Using UPET with PET-MAD-S 1.6, I calculated the density and mean nearest-neighbour distance of 9 crystals that contain magnesium, and these are the values. The mean atomic mass requires no calculation beyond the formula itself.

\begin{tabular}{lrrrr}
\hline
crystal & structure & density (g/cm³) & mean nearest-neighbour distance (Å) & mean atomic mass (u) \\
\hline
MgHgTe2 & Imma & 7.2 & 2.991 & 120 \\
Mg2C3 & Pnnm & 2.2 & 1.673 & 17 \\
Mg3As2P4 & P-43m & 2.9 & 2.499 & 39 \\
MgZn3O4 & Pm & 5.0 & 1.967 & 36 \\
Mg5CdTe6 & C2 & 5.1 & 2.919 & 83 \\
MgRh & CsCl type & 7.2 & 2.673 & 64 \\
Mg3In3Ge2 & Pm & 5.3 & 2.838 & 70 \\
MgAl2InSi2 & Pmn2\_1 & 3.7 & 2.657 & 42 \\
MgScPtSi & P6\_3mc & 7.0 & 2.640 & 73 \\
\hline
\end{tabular}

Broadly, the mean atomic mass rises with the mean nearest-neighbour distance across the table, though not in every case. One exception is MgRh: its mean nearest-neighbour distance is larger than that of MgScPtSi (2.673 Å against 2.640 Å), yet its mean atomic mass is lower (64 u against 73 u). The mean nearest-neighbour distance ranges from 1.673 Å for Mg2C3 to 2.991 Å for MgHgTe2.